In the following table you will find 15 point defects in crystals that contain manganese together with their distance to the site's neighbours and change in volume per atom. All of these numbers were calculated with CHGNet 0.3.0 in the chgnet package.

```
crystal       crystal structure                      defect  mean distance to neighbours (Å)  change in volume (%)
ZrMnF6                    Fm-3m  Nb-doped, cell of 32 atoms                             1.95                  0.35
VMnCuO4                    Cmcm  Hf-doped, cell of 28 atoms                             1.97                  1.79
Mn3O4                  I4_1/amd  Cu-doped, cell of 28 atoms                             2.02                 -1.63
MnP4                        P-1                      25% Fe                             2.24                 -0.90
MnNiTeSe                   P3m1                     11.1% P                             2.28                 -2.70
MnIn2FeO6                 P-6m2                    4.17% Cl                             2.48                  3.16
Mn2AlB2                    Cmmm                      20% Pb                             2.49                  5.16
Mn2Fe2CoNi11               Pmmm  Cu-doped, cell of 32 atoms                             2.51                 -0.03
MnNi3                Cu3Au type                    16.7% Al                             2.54                  3.23
Mn                          fcc                    6.25% Mo                             2.54                  2.75
MnNi                  CsCl type                    12.5% Pt                             2.59                  3.17
MnCoGe2                  P6/mmm  Pd-doped, cell of 36 atoms                             2.64                  2.33
TaMnAlRu                  F-43m                    12.5% Cu                             2.67                  0.31
Mn2WSn                  Heusler                    12.5% Ti                             2.68                  0.11
CsMnI3                 P6_3/mmc   K-doped, cell of 30 atoms                             4.20                 -1.10
```

In this table I see no clear relation between the change in volume per atom and the distance to the site's neighbours.